Scope: 7 crystals of space group Immm. Quantities: volume per atom and density. Method: PBE+D3(BJ), run in the unnamed plane-wave code. The mean atomic mass is not a calculated result. It follows from the chemical formula.

| crystal | volume per atom (Å³) | density (g/cm³) | mean atomic mass (u) |
|---|---|---|---|
| In2Te3 | 29.937 | 6.794 | 122.49 |
| CsO | 26.423 | 4.679 | 74.45 |
| TaInF5 | 20.153 | 4.599 | 55.82 |
| RbO | 22.273 | 3.782 | 50.73 |
| TaGaF5 | 20.533 | 3.993 | 49.38 |
| NbCl5 | 25.243 | 2.962 | 45.03 |
| TaAlF5 | 13.543 | 5.306 | 43.27 |

Crystals with a higher mean atomic mass mostly have a larger volume per atom as well. One exception is TaInF5 against NbCl5: TaInF5 has the higher mean atomic mass (55.82 u against 45.03 u), yet its volume per atom is smaller (20.153 Å³ against 25.243 Å³). Series with one element exchanged down a group: TaAlF5 13.543 Å³, TaGaF5 20.533 Å³, TaInF5 20.153 Å³. The volume per atom follows no single direction.